# Films with (10-10) faces: band gap, ionisation energy and surface energy

All values in this table were calculated with PBEsol, using Quantum ESPRESSO 7.5. It covers the band gap, ionisation energy and surface energy of 17 films with (10-10) faces.

| crystal | crystal structure | film | band gap (eV) | ionisation energy (eV) | surface energy (J/m²) |
|---|---|---|---|---|---|
| CuCl(10-10) | wurtzite | 9.7 Å | 1.245 | 5.45 | -0.1 |
| ScAl3In2N6(10-10) | P31m | 14.8 Å | 1.658 | 5.42 | 1.5 |
| ScInN2(10-10) | R-3m | 3.8 Å | 0.425 | 4.45 | 1.8 |
| ZrSiC2(10-10) | P6_3mc | 8.5 Å | 0.223 | 3.17 | 1.3 |
| KMgSb(10-10) | P6_3mc | 4.2 Å | 0.891 | 3.49 | 0.4 |
| CdS(10-10) | wurtzite | 7.2 Å | 1.563 | 5.93 | 0.4 |
| MgZn3Cd2S6(10-10) | P31m | 11.7 Å | 2.227 | 6.18 | 0.4 |
| LaScO3(10-10) | P6_3/mmc | 12.9 Å | 2.937 | 5.34 | 0.7 |
| CdTe(10-10) | wurtzite | 11.9 Å | 1.220 | 5.27 | 0.2 |
| ScGaN2(10-10) | R-3m | 3.6 Å | 0.962 | 4.45 | 1.8 |
| AlP(10-10) | wurtzite | 10.0 Å | 1.730 | 5.72 | 0.9 |
| KSnAs(10-10) | P6_3mc | 7.1 Å | 0.442 | 3.21 | 0.6 |
| SrNiO3(10-10) | P6_3mc | 9.3 Å | 1.127 | 4.18 | 0.6 |
| AgCl(10-10) | wurtzite | 3.6 Å | 1.807 | 5.59 | 0.1 |
| HgTe(10-10) | P3_221 | 13.0 Å | 0.841 | 4.90 | 0.3 |
| Ga5InAs6(10-10) | P31m | 12.1 Å | 1.117 | 5.08 | 0.6 |
| GaInS3(10-10) | R32 | 5.5 Å | 1.940 | 6.38 | 0.2 |

A larger band gap mostly went together with a higher ionisation energy. LaScO3(10-10) and CdS(10-10) went against this trend. LaScO3(10-10) had the larger band gap of the two (2.937 eV against 1.563 eV), yet its ionisation energy was lower: 5.34 eV against 5.93 eV. The 3 crystals that contain sulfur had a mean band gap of 1.910 eV, the others one of 1.188 eV.